Crystals of two elements: bulk moduli

What follows is a table of bulk moduli for 16 crystals of two elements, computed with LDA in the unnamed plane-wave code. Unlike the other columns, the mean atomic mass follows from the formula alone.

| crystal | mean atomic mass (u) | bulk modulus (GPa) |
|---|---|---|
| WIr3 (P6_3/mmc) | 190 | 403 |
| YPt3 (Pm-3m) | 169 | 211 |
| Nb3Au (Pm-3n) | 119 | 212 |
| OsAl (Pm-3m) | 109 | 263 |
| TaP (I4_1md) | 106 | 226 |
| CuIn (P6_3/mmc) | 89 | 95 |
| Cu2Sb (P4/nmm) | 83 | 119 |
| YGa2 (AlB2 type) | 76 | 84 |
| WN2 (P-6m2) | 71 | 387 |
| VCo3 (Pm-3m) | 57 | 302 |
| RuAl2 (Fddd) | 52 | 188 |
| MgCu2 (Fd-3m) | 50 | 118 |
| RuB2 (Pmmn) | 41 | 314 |
| VAl (Cmmm) | 39 | 163 |
| Ti2N (P4_2/mnm) | 37 | 233 |
| BC5 (I-4m2) | 12 | 407 |

Of all entries, BC5 shows the highest bulk modulus, 407 GPa, and YGa2 the lowest, 84 GPa. Comparing bulk modulus with mean atomic mass across the table, I don't see a clear pattern. Mean bulk modulus: 111 GPa for the 3 crystals that contain copper, 261 GPa for all the others.